Crystals that contain carbon: calculated mean nearest-neighbour distance and density

This table holds the mean nearest-neighbour distance and density that I calculated for 17 crystals that contain carbon. The calculations were done with SCAN in VASP 6.6.1.

\begin{tabular}{lrrr}
\hline
crystal & structure & mean nearest-neighbour distance (Å) & density (g/cm³) \\
\hline
La3TlC & Pm-3m & 2.83 & 7.385 \\
MgTi4InC2 & P-6m2 & 2.35 & 4.863 \\
GeSn2C & P3m1 & 2.35 & 6.062 \\
Cr4MoAs4C & P3m1 & 2.33 & 7.963 \\
Hf4C3N & Pm-3m & 2.29 & 13.178 \\
Ta2CN & P-6m2 & 2.23 & 14.663 \\
Ti3Nb2C2N3 & R3m & 2.16 & 6.362 \\
NbCrW2C4 & Pmm2 & 2.14 & 11.477 \\
TaMoC2 & P-6 & 2.10 & 10.907 \\
TiC & P6\_3/mmc & 2.08 & 4.133 \\
Si3C & P-3m1 & 2.02 & 2.722 \\
SiSnC2 & P-4m2 & 1.98 & 5.485 \\
HfSiC2 & P6\_3mc & 1.96 & 7.403 \\
WSiC2 & P-4m2 & 1.94 & 8.370 \\
MoSiC2 & P-4m2 & 1.94 & 5.254 \\
Ni2BC & Amm2 & 1.80 & 7.346 \\
SiGe2C5 & I-42m & 1.74 & 4.919 \\
\hline
\end{tabular}

The largest mean nearest-neighbour distance in the table belongs to La3TlC (2.83 Å), the smallest to SiGe2C5 (1.74 Å). I see no clear relation between the mean nearest-neighbour distance and the density in this table.

Whether every crystal listed here can actually be made is not settled by calculations of this kind. Some are known only on paper.